# A table of maximum atomic spin moment, change in volume per atom, maximum gap near the Fermi level and distance to the site's neighbours for point defects in crystals that contain lutetium

The table below lists the maximum atomic spin moment, change in volume per atom, maximum gap near the Fermi level and distance to the site's neighbours of 12 point defects in crystals that contain lutetium, all calculated with PBEsol in VASP.

\begin{tabular}{lrrrrrr}
\hline
crystal & crystal structure & defect & max. spin moment of an atom (μB) & change in volume (\%) & max. gap near the Fermi level (eV) & mean distance to neighbours (Å) \\
\hline
LuAgO2 & R-3m & Mn-doped, cell of 28 atoms & 3.8 & -0.6 & 0.8 & 1.867 \\
LuPO4 & I4\_1/amd & Ti-doped, cell of 36 atoms & 0.9 & -1.8 & 2.9 & 2.212 \\
LuAlGa2O6 & R3 & Zn-doped, cell of 40 atoms & 0.1 & 1.7 & 3.0 & 2.059 \\
LuScTi2O7 & C2 & 25\% V & 0.8 & -0.7 & 2.7 & 1.807 \\
LuAl3O6 & R3 & Ge-doped, cell of 40 atoms & 0.3 & 1.3 & 2.7 & 2.076 \\
LuYTa2O8 & C2 & Mo-doped, cell of 24 atoms & 0.8 & -0.2 & 2.5 & 1.880 \\
LuNbSi2O8 & I-4m2 & Fe-doped, cell of 36 atoms & 1.6 & 1.1 & 0.6 & 1.722 \\
LaLuSi2O7 & C2 & 25\% Al & 0.2 & 1.3 & 4.5 & 1.763 \\
LuYO3 & P3m1 & Ba-doped, +1\% biaxial strain in the (0001) plane, cell of 30 atoms & 0.1 & 3.4 & 4.3 & 2.523 \\
LuScTa2O8 & P2 & Ir-doped, cell of 24 atoms & 1.1 & -0.5 & 2.0 & 1.976 \\
LuYF6 & P2/m & Zr-doped, cell of 32 atoms & 0.7 & -1.1 & 6.4 & 2.217 \\
LuAlO3 & R3c & 12.5\% Cd & 0.1 & 5.8 & 4.1 & 2.169 \\
\hline
\end{tabular}

The change in volume per atom ranges from −1.8 % for Ti-doped LuPO4 up to 5.8 % for LuAlO3 with 12.5% Cd. Where the maximum atomic spin moment is larger, the change in volume per atom tends to be smaller. Compare Fe-doped LuNbSi2O8 with Zr-doped LuYF6. The maximum atomic spin moment is larger for Fe-doped LuNbSi2O8, 1.6 μB against 0.7 μB, and still the change in volume per atom of Fe-doped LuNbSi2O8 is larger: 1.1 % against −1.1 %. Compare Mn-doped LuAgO2 with Ti-doped LuPO4 and the rule fails again. The maximum atomic spin moment is larger for Mn-doped LuAgO2, 3.8 μB rather than 0.9 μB. The change in volume per atom, however, is larger for Mn-doped LuAgO2: −0.6 %, where Ti-doped LuPO4 has −1.8 %.